# Calculated shear modulus and density for crystals of three elements

The values in the following table are the shear modulus and density of 16 crystals of three elements. I obtained them from PBE calculations carried out in the unnamed plane-wave code.

<table>
<tr><th>crystal</th><th>shear modulus (GPa)</th><th>density (g/cm³)</th></tr>
<tr><td>Pt4SiGe (Cmmm)</td><td>61</td><td>14.836</td></tr>
<tr><td>YInN2 (P4/nmm)</td><td>98</td><td>6.891</td></tr>
<tr><td>In4PN3 (P-43m)</td><td>41</td><td>6.012</td></tr>
<tr><td>ZrGeO4 (I4_1/a)</td><td>84</td><td>5.863</td></tr>
<tr><td>SrCeO3 (P3m1)</td><td>26</td><td>5.842</td></tr>
<tr><td>LaSiGe (I-4m2)</td><td>25</td><td>5.742</td></tr>
<tr><td>SrZnO2 (Pnma)</td><td>50</td><td>5.409</td></tr>
<tr><td>LaClO (P4/nmm)</td><td>32</td><td>5.293</td></tr>
<tr><td>Ti6CN5 (Cmmm)</td><td>196</td><td>5.286</td></tr>
<tr><td>SiGeO4 (P2_1/c)</td><td>157</td><td>5.143</td></tr>
<tr><td>YScN2 (C2)</td><td>129</td><td>5.108</td></tr>
<tr><td>Sc3InC (Pm-3m)</td><td>82</td><td>4.604</td></tr>
<tr><td>Sr3GaN3 (P6_3/m)</td><td>37</td><td>4.554</td></tr>
<tr><td>Si2Ge3Sn (Cm)</td><td>44</td><td>4.456</td></tr>
<tr><td>Ge2N2O (Cmc2_1)</td><td>59</td><td>4.400</td></tr>
<tr><td>CsNiCl3 (P6_3/mmc)</td><td>7</td><td>3.505</td></tr>
</table>

The density does not follow the shear modulus in any clear way here. No crystal here exceeds the density of Pt4SiGe, which is 14.836 g/cm³, and none falls below that of CsNiCl3, which is 3.505 g/cm³.